Table of change in volume per atom and distance to the site's neighbours, point defects in crystals that contain silicon

The table below lists change in volume per atom and distance to the site's neighbours for 10 point defects in crystals that contain silicon. All values were calculated with PET-OMAD-S in UPET.

| crystal | crystal structure | defect | change in volume (%) | mean distance to neighbours (Å) |
|---|---|---|---|---|
| Zr3Ru2WSi3 | Amm2 | 16.7% Hf | -0.28 | 2.85 |
| Li15Si4 | I-43d | As-doped, cell of 38 atoms | -0.21 | 2.74 |
| SiGe2Sn | R3m | Sc-doped, cell of 32 atoms | -0.49 | 2.63 |
| Si7Ge3Sn2 | P3m1 | Sb-doped, cell of 36 atoms | 0.03 | 2.57 |
| HfTi3Si8 | Amm2 | Ga-doped, cell of 36 atoms | 0.46 | 2.55 |
| TaSi5C6 | P3m1 | 16.7% P | 11.92 | 2.42 |
| Si3Ge2 | R-3m | P-doped, cell of 30 atoms | -0.08 | 2.40 |
| NbSiC2 | P-4m2 | P-doped, cell of 32 atoms | 2.86 | 2.32 |
| Si7GeSn2 | Cm | 14.3% B | -8.49 | 2.15 |
| Hg6Si2O7 | C2/m | 16.7% Cd | -1.54 | 2.13 |

The distance to the site's neighbours of Zr3Ru2WSi3 with 16.7% Hf is the largest in the set (2.85 Å). The distance to the site's neighbours of Hg6Si2O7 with 16.7% Cd is the smallest (2.13 Å). There is no clear trend between the change in volume per atom and the distance to the site's neighbours here.